The values in this table come from GFN1-xTB calculations in tblite and cover the lattice parameter a and lattice parameter b of 11 crystals of space group Pmc2_1.

| crystal | a (Å) | b (Å) |
|---|---|---|
| SiGe | 4.03 | 5.6791 |
| Cu2IBr | 4.27 | 7.2881 |
| GaInP2 | 4.06 | 7.0562 |
| AlInP2 | 4.06 | 6.9783 |
| GaAlAs2 | 4.00 | 6.9046 |
| Ga2AsP | 4.02 | 6.9534 |
| W2SeS3 | 3.22 | 5.5648 |
| Al2AsP | 3.92 | 6.7763 |
| AlGaAsP | 3.97 | 6.8491 |
| Cu2ICl | 4.18 | 7.0567 |
| GaAlP2 | 3.95 | 6.8317 |

Cu2IBr has the largest lattice parameter a in the table, at 4.27 Å, and W2SeS3 the smallest, at 3.22 Å. Crystals with a larger lattice parameter a mostly have a larger lattice parameter b as well. SiGe departs from this tendency: its lattice parameter a is larger than that of AlGaAsP (4.03 Å against 3.97 Å), yet its lattice parameter b is smaller (5.6791 Å against 6.8491 Å). For SiGe and Ga2AsP, the lattice parameter b differs clearly (5.6791 Å and 6.9534 Å), although the lattice parameter a is nearly the same (4.03 Å and 4.02 Å).